# Crystals that contain sulfur: effective hole mass and formation energy

The table gives effective hole mass and formation energy of 6 crystals that contain sulfur. These are calculated values, obtained with OFR2 in VASP. The calculations do not give the mean atomic mass. The formula fixes it.

| crystal | structure | hole mass (mₑ) | mean atomic mass (u) | formation energy (eV/atom) |
|---|---|---|---|---|
| AlGaAu2S4 | I-4 | 0.322 | 77 | -0.53 |
| Cd6SeS5 | P3m1 | 0.393 | 76 | -0.72 |
| Bi4TeSO4 | Cmmm | 0.491 | 106 | -0.98 |
| Na2AlGaS4 | I-4 | 0.736 | 34 | -1.18 |
| Mg5Se4S | Immm | 0.604 | 47 | -1.37 |
| Ba5Se4S | Immm | 0.531 | 103 | -2.23 |

The formation energy of AlGaAu2S4 is the highest in the set (-0.53 eV/atom). The formation energy of Ba5Se4S is the lowest (-2.23 eV/atom). Sorting by formation energy roughly reverses the order by effective hole mass. A higher formation energy mostly means a smaller effective hole mass.

The trend fails for Na2AlGaS4 and Ba5Se4S. Of the two, Na2AlGaS4 has the higher formation energy, at -1.18 eV/atom against -2.23 eV/atom. Yet its effective hole mass of 0.736 mₑ is larger than the 0.531 mₑ of Ba5Se4S. Mean formation energy: -1.44 eV/atom for the 3 crystals that contain selenium, -0.90 eV/atom for the rest.